Crystals of space group Cm that contain oxygen, with computed volume per atom and band gap

The table below lists the volume per atom and band gap of 7 crystals of space group Cm that contain oxygen, as calculated with LDA in VASP. The mean atomic mass is included for reference. It is fixed by the formula and does not come from the calculations.

```
crystal     volume per atom (Å³)  band gap (eV)  mean atomic mass (u)
Ga2Cd3SiO8                 11.42          0.766                    45
Ga2Cd3SnO8                 12.46          0.545                    52
Ga2Cd3GeO8                 11.77          0.529                    48
In2Cd3SiO8                 12.67          0.147                    52
Al3In2CuO8                 10.75          0.000                    36
TiTaNbVO8                  12.38          0.000                    42
Ti2RuWO8                   11.78          0.000                    42
```

- A tendency can be seen in the table: where the mean atomic mass is higher, the band gap is usually larger too.
- An exception to this is found in In2Cd3SiO8 and Ga2Cd3SiO8. The mean atomic mass of In2Cd3SiO8 is higher (52 u against 45 u), yet its band gap is smaller, at 0.147 eV compared with 0.766 eV.
- If the crystals that contain gallium are taken separately, 3 in number, their mean band gap is found to be 0.613 eV, compared with 0.037 eV for the remainder.